Listed below are the electron affinity, minimum direct gap, surface energy and ionisation energy of 12 films that contain zinc, each of them calculated at the PBEsol level with the unnamed code.

| crystal | crystal structure | film | electron affinity (eV) | minimum direct gap (eV) | surface energy (J/m²) | ionisation energy (eV) |
|---|---|---|---|---|---|---|
| Zn6As3BrCl2(10-10) | P31m | 18.5 Å | 4.5 | 0.225 | 0.1 | 4.67 |
| ZnO(10-10) | wurtzite | 14.0 Å | 5.0 | 0.794 | 1.0 | 5.82 |
| MgZnHgTe3(11-20) | P3m1 | 6.7 Å | 3.7 | 1.519 | 0.3 | 5.23 |
| SrZn2Sb2(11-20) | P-3m1 | 4.5 Å | 3.1 | 1.526 | 0.5 | 4.27 |
| Zn3Hg2S5(11-20) | R3m | 3.9 Å | 3.9 | 2.014 | 0.3 | 5.90 |
| ZnGa2S4(101) | I-42m | 9.3 Å | 4.2 | 2.057 | 0.6 | 6.28 |
| MgZnSe2(11-20) | R3m | 12.2 Å | 3.9 | 2.080 | 0.4 | 5.93 |
| MgZnO2(010) | Pmc2_1 | 5.6 Å | 3.3 | 2.094 | 1.2 | 5.44 |
| Zn2SeS(010) | Cm | 5.8 Å | 3.7 | 2.198 | 0.5 | 5.82 |
| Mg2ZnCd2S5(100) | Imm2 | 4.0 Å | 3.6 | 2.554 | 0.4 | 6.15 |
| TiZnO3(0001) | R-3 | 13.8 Å | 3.3 | 3.184 | 0.6 | 6.43 |
| BaZnF4(010) | Cmc2_1 | 14.6 Å | 2.6 | 4.686 | 0.3 | 7.27 |

The minimum direct gap and the ionisation energy broadly move together in this set, so that crystals with a larger minimum direct gap mostly show a higher ionisation energy as well. MgZnO2(010) runs against this tendency: its minimum direct gap of 2.094 eV is larger than that of Zn3Hg2S5(11-20) (2.014 eV), yet its ionisation energy, 5.44 eV, is lower than the 5.90 eV found for Zn3Hg2S5(11-20). The comparison of Zn2SeS(010) with ZnGa2S4(101) gives a further exception. Here the larger minimum direct gap belongs to Zn2SeS(010) (2.198 eV, against 2.057 eV for ZnGa2S4(101)), while the ionisation energy of Zn2SeS(010), at 5.82 eV, is lower than the 6.28 eV found for ZnGa2S4(101). Within this set, BaZnF4(010) has the largest minimum direct gap, at 4.686 eV, whereas Zn6As3BrCl2(10-10) has the smallest minimum direct gap, at 0.225 eV.